# Surface energy relative to the bulk and H2 and minimum direct gap of films with (100) faces: calculated values

This table gathers surface energy relative to the bulk and H2 and minimum direct gap for 6 films with (100) faces. All of them came from LDA calculations run in CP2K 2026.2.

| crystal | crystal structure | film | surface energy against bulk and H2 (J/m²) | minimum direct gap (eV) |
|---|---|---|---|---|
| Si3Sn(100) | Pmma | 6.0 Å, H-capped | -0.014 | 0.97 |
| SiGe(100) | Iba2 | 6.8 Å, H-capped | 0.018 | 0.98 |
| Si3Ge(100) | Fmm2 | 9.7 Å, H-capped | 0.065 | 1.07 |
| SiGe5(100) | I-4m2 | 4.0 Å, H-capped | 0.121 | 2.13 |
| SiGe4(100) | C2/m | 5.7 Å, H-capped | 0.162 | 1.78 |
| GeSn(100) | Pmma | 6.5 Å, H-capped | 0.194 | 1.38 |

The highest surface energy relative to the bulk and H2 belonged to GeSn(100) (0.194 J/m²), the lowest to Si3Sn(100) (-0.014 J/m²). The surface energy relative to the bulk and H2 and the minimum direct gap tended to go up together in this table. One exception was GeSn(100) compared with SiGe5(100). Its surface energy relative to the bulk and H2 was higher, at 0.194 J/m² versus 0.121 J/m², but its minimum direct gap, at 1.38 eV, was smaller than the 2.13 eV of SiGe5(100).